**Crystals that contain tin compared by band gaps**

This table gives band gaps for 10 crystals that contain tin. None of these values are measured. They come from TPSS calculations carried out in VASP 6.6.1. All structures used here were first relaxed with PBE. The mean atomic mass is included for reference. It is fixed by the formula, not computed.

| crystal | mean atomic mass (u) | band gap (eV) |
|---|---|---|
| Cu3Au3Sn2 (Pm) | 127.37 | 0.000 |
| Cs2SnI6 (Fm-3m) | 127.33 | 0.388 |
| AuPdSn8 (C222) | 125.31 | 0.000 |
| GeSnSb4Se8 (Cm) | 93.58 | 0.234 |
| Ge5Sn (Imm2) | 80.31 | 0.000 |
| Si2GeSn2 (R3m) | 73.24 | 0.000 |
| CsRbSnBr2Cl4 (I-4m2) | 70.97 | 2.256 |
| SnC (wurtzite) | 65.36 | 0.717 |
| Sr2ZrSnO6 (I4/m) | 48.12 | 4.048 |
| Mg2SiSn2O8 (C2/m) | 34.01 | 2.388 |

Crystals with a larger band gap mostly have a lower mean atomic mass, though this is a tendency and not a strict rule. Cs2SnI6 and Si2GeSn2 go against this trend. Cs2SnI6 has the larger band gap of the two (0.388 eV against 0.000 eV), yet its mean atomic mass (127.33 u) is higher than that of Si2GeSn2 (73.24 u). If we separate out the 3 crystals that contain germanium, their mean band gap comes to 0.078 eV, against 1.400 eV for the rest. Keep in mind that these calculations say nothing about whether each crystal can be made. Some of them are known only from calculations.